# A table of elastic constant C13, elastic constant C11 and Young's modulus for crystals that contain potassium

Below you will find 10 crystals that contain potassium, together with their elastic constant C13, elastic constant C11 and Young's modulus. These numbers were calculated using UPET and PET-MAD-S 1.6.

| crystal | C13 (GPa) | C11 (GPa) | Young's modulus (GPa) |
|---|---|---|---|
| KLuF4 (R-3m) | 32.54 | 111.3 | 79 |
| KNaGa3 (I4/mmm) | 14.50 | 81.2 | 48 |
| K2ZnCl2F2 (I4/mmm) | 22.64 | 42.5 | 30 |
| CsKF2 (P4/mmm) | 9.78 | 41.1 | 30 |
| KAgBr2 (P-3m1) | 18.40 | 38.5 | 23 |
| KClF4 (I4/mcm) | 20.35 | 29.9 | 23 |
| K5Ba2Sb3 (I4/mmm) | 8.97 | 29.7 | 22 |
| K4CdAs2 (R-3m) | 7.29 | 29.4 | 18 |
| CsKClF (P4/mmm) | 7.79 | 26.4 | 23 |
| KAsTe2 (P4/mbm) | 7.26 | 21.9 | 22 |

The highest Young's modulus in this table is that of KLuF4, 79 GPa, while the lowest is that of K4CdAs2, 18 GPa. In most cases, a crystal whose elastic constant C11 is higher also has a higher Young's modulus. Compare K5Ba2Sb3 with CsKClF. Although K5Ba2Sb3 has the higher elastic constant C11 of the two (29.7 GPa and 26.4 GPa), its Young's modulus of 22 GPa is lower than the 23 GPa of CsKClF.